## Calculated transverse speed of sound and longitudinal speed of sound of crystals that contain nickel

Using UPET 0.3.1 at the PET-OMat-S level, I obtained the transverse speed of sound and longitudinal speed of sound for 13 crystals that contain nickel, as tabulated below.

```
crystal	structure	transverse speed of sound (km/s)	longitudinal speed of sound (km/s)
In2Ni3Cu3Sb2	Pmm2	1.937	4.12
Al4NiAg3	R3	1.337	4.25
In2NiS4	spinel	1.975	4.44
NiCu3Pt2Ir3	P31m	2.381	4.60
CaCoNiGe2	I-4m2	2.502	4.75
Al8Cd2NiPt	P2/m	2.347	4.78
Zr4NiPd3Sn4	P-43m	2.710	4.95
Ni2Cu2Ru	I4/mmm	2.610	5.34
NiRuGe2	Pmc2_1	2.892	5.39
FeCoNi	Imm2	2.830	5.50
Co7Ni	Pmm2	3.236	5.58
Al3InCo2Ni2	I4mm	2.939	5.77
Ni6Si5Ge	Pmm2	2.810	5.99
```

Of all entries, Co7Ni has the highest transverse speed of sound (3.236 km/s) and Al4NiAg3 the lowest (1.337 km/s). A higher longitudinal speed of sound mostly goes along with a higher transverse speed of sound in this set. An exception is found for Ni6Si5Ge and NiRuGe2: the longitudinal speed of sound of Ni6Si5Ge is higher (5.99 km/s against 5.39 km/s), yet its transverse speed of sound is lower (2.810 km/s against 2.892 km/s). Among the crystals, 4 contain cobalt. Their mean transverse speed of sound is 2.877 km/s, compared with 2.333 km/s for the others.